# Crystals that contain chromium compared by net spin moment per atom and band gap

Here we compare net spin moment per atom and band gap for 8 crystals that contain chromium. The values come from calculations with r2SCAN, run in VASP. The structures were relaxed beforehand with PBEsol, a different method. Mean atomic mass needs no calculation. The formula alone gives it.

```
crystal           structure  net moment per atom (μB)  band gap (eV)  mean atomic mass (u)
CrSb2                  Pnnm                       1.0            0.0                    99
CrAgTeSe                R3m                       0.7            0.0                    92
CrAlCo2             Heusler                       0.7            0.0                    49
YCrO3      cubic perovskite                       0.6            0.8                    38
Cr3Pt2W3                R32                       0.5            0.0                   137
TaNbCr2O8              Imm2                       0.5            1.6                    42
LiCr4BiO8             I-4m2                       0.0            2.0                    39
CrCuS2                 R-3m                       0.0            1.2                    45
```

There is a tendency here. Crystals with a higher mean atomic mass mostly show a smaller band gap. TaNbCr2O8 goes against this. Its mean atomic mass is higher than that of YCrO3, 42 u against 38 u. Yet its band gap is larger: 1.6 eV against 0.8 eV. The 3 crystals that contain oxygen have a mean band gap of 1.5 eV. The others average 0.2 eV.